This brief covers 13 crystals of space group P-6m2. Their densities of states near the Fermi level, as listed in the table, were calculated with optB88-vdW in VASP 6.6.1. The structures used here are those obtained from an earlier relaxation with PBEsol. The mean atomic mass requires no calculation beyond the formula and is given for reference.

| crystal | mean atomic mass (u) | DOS within 0.2 eV of the Fermi level (states/eV per atom) |
|---|---|---|
| Cu3Pt | 96.43 | 0.3 |
| TiMoN2 | 42.96 | 0.3 |
| Au3Sb | 178.17 | 0.4 |
| Ga6AgIr | 89.80 | 0.4 |
| NiCu3 | 62.33 | 0.5 |
| TaAl6W | 65.84 | 0.6 |
| Mn4AlGaC2 | 42.56 | 0.6 |
| LaZnNi4 | 73.18 | 0.7 |
| TaCu6W | 93.26 | 0.8 |
| Cr4AlGaC2 | 41.09 | 0.8 |
| PtRu9 | 110.47 | 0.9 |
| Co3Ge2 | 64.41 | 0.9 |
| PtIr9 | 192.51 | 1.3 |

No clear relation between mean atomic mass and density of states near the Fermi level is evident in this table.